The table lists the mean nearest-neighbour distance, formation energy and elastic constant C11 of 9 crystals that contain molybdenum, calculated with PET-OMAD-S in UPET 0.3.1.

```
crystal           mean nearest-neighbour distance (Å)  formation energy (eV/atom)  C11 (GPa)
VMoN2 (R-3m)                                    2.067                     −0.7250     440.70
TiMoSiGe (P-6m2)                                2.561                     −0.3692     168.95
PtMoSi (I4mm)                                   2.543                     −0.2989     191.70
VMoC (I-4m2)                                    1.991                     −0.2571     492.55
AlMo3 (Pm-3n)                                   2.532                     −0.2360     454.64
WMoC (I-4m2)                                    2.065                     −0.0512     597.81
MoSi4C5 (P3m1)                                  1.899                     −0.0369     399.09
CuMo (P4/mmm)                                   2.553                      0.2173     326.81
MoSiC (I4mm)                                    2.210                      0.2933     292.90
```

In most cases, a crystal with a larger mean nearest-neighbour distance shows a lower elastic constant C11. Compare AlMo3 with MoSi4C5: the mean nearest-neighbour distance is 2.532 Å for AlMo3 and 1.899 Å for MoSi4C5, while the elastic constant C11 is 454.64 GPa and 399.09 GPa. So the crystal with the larger mean nearest-neighbour distance here has the higher elastic constant C11.

The lowest elastic constant C11 belongs to TiMoSiGe (168.95 GPa), the highest elastic constant C11 to WMoC (597.81 GPa). PtMoSi and AlMo3 have nearly the same mean nearest-neighbour distance (2.543 Å and 2.532 Å) but clearly different elastic constants C11 (191.70 GPa and 454.64 GPa).